Silicon vacancies compared by defect formation energy and maximum shift of a host atom

What follows is a table of 11 silicon vacancies. For each, the defect formation energy and maximum shift of a host atom come from calculations with SevenNet-l3i5, carried out in SevenNet.

```
crystal     crystal structure                                                               defect  defect formation energy (eV)  max. shift of a host atom (Å)
NdRh2Si2               I4/mmm                                         Si vacancy, cell of 24 atoms                          2.49                           0.07
HfSi                     Pnma                                         Si vacancy, cell of 31 atoms                          0.26                           0.09
PdSi                     Pnma                                         Si vacancy, cell of 31 atoms                         -0.26                           0.14
TaW3Si7Ge                  Cm                           Si vacancy (site 6 of 7), cell of 35 atoms                          1.54                           0.14
Ni5Pt3Si8                  Cm                           Si vacancy (site 2 of 6), cell of 31 atoms                          1.26                           0.16
Co3NiSi3Ge                 R3                                         Si vacancy, cell of 31 atoms                          1.03                           0.16
SiC                    I4/mmm  Si vacancy, +2% biaxial strain in the (001) plane, cell of 31 atoms                          1.21                           0.16
Si4Ge5Sn                  R3m                           Si vacancy (site 3 of 4), cell of 29 atoms                          1.90                           0.36
PdRuSi4                  R-3m                           Si vacancy (4-fold site), cell of 23 atoms                          0.81                           0.47
VSiC2                    P3m1                           Si vacancy (site 2 of 2), cell of 31 atoms                          5.55                           0.60
SiGe3                    R-3m                                         Si vacancy, cell of 31 atoms                          1.39                           2.04
```

Knowing the maximum shift of a host atom of a crystal here tells us little about its defect formation energy. No crystal here exceeds the Si vacancy in VSiC2 in defect formation energy, which reaches 5.55 eV, and none falls below the Si vacancy in PdSi, at -0.26 eV.

These defects carry no charge, and their energies are calculated for atoms exchanged with the pure elements.